On the surface energy, ionisation energy, electron affinity and mean nearest-neighbour distance of films with (110) faces

Below are surface energy, ionisation energy, electron affinity and mean nearest-neighbour distance of 16 films with (110) faces, all computed with PBEsol using VASP.

| crystal | crystal structure | film | surface energy (J/m²) | ionisation energy (eV) | electron affinity (eV) | mean nearest-neighbour distance (Å) |
|---|---|---|---|---|---|---|
| SiGeO4(110) | I4_1md | 8.6 Å | 1.129 | 8.454 | 5.5 | 1.77 |
| SnSeS(110) | Imma | 8.0 Å | 0.332 | 5.812 | 5.1 | 2.56 |
| ZrSnS4(110) | Imma | 5.1 Å | 0.411 | 5.998 | 4.8 | 2.40 |
| TiO2(110) | I4_1/amd | 10.7 Å | 1.197 | 6.904 | 4.5 | 1.84 |
| TiRhAs(110) | half-Heusler | 10.3 Å | 1.942 | 4.180 | 4.2 | 2.46 |
| ZnSe(110) | zinc blende | 15.9 Å | 0.412 | 5.653 | 4.1 | 2.41 |
| AlAgS2(110) | I-42d | 8.0 Å | 0.523 | 6.050 | 4.0 | 2.28 |
| ZnS(110) | zinc blende | 17.0 Å | 0.526 | 6.026 | 3.8 | 2.29 |
| LuNbO4(110) | I4_1/amd | 5.0 Å | 0.837 | 7.439 | 3.7 | 1.90 |
| MgS(110) | rock salt | 9.2 Å | 1.058 | 4.954 | 3.5 | 2.51 |
| SrMgSe2(110) | P4/mmm | 11.8 Å | 0.243 | 4.523 | 3.4 | 2.79 |
| MgSe(110) | zinc blende | 6.3 Å | 0.531 | 5.965 | 3.4 | 2.52 |
| NaCl(110) | rock salt | 11.9 Å | 0.354 | 6.260 | 1.9 | 2.74 |
| RbBr(110) | rock salt | 9.7 Å | 0.208 | 5.517 | 1.7 | 3.33 |
| RbKIBr(110) | P4/mmm | 6.9 Å | 0.098 | 5.813 | 1.7 | 3.40 |
| CsCl(110) | CsCl type | 8.6 Å | 0.169 | 5.413 | 1.0 | 3.49 |

Crystals whose ionisation energy is higher tend to have a smaller mean nearest-neighbour distance. Compared with TiRhAs(110), RbKIBr(110) has a higher ionisation energy (5.813 eV, 4.180 eV) and still a larger mean nearest-neighbour distance (3.40 Å, 2.46 Å). NaCl(110) is another exception: its ionisation energy is higher than that of ZnSe(110) (6.260 eV against 5.653 eV), yet its mean nearest-neighbour distance is larger (2.74 Å against 2.41 Å).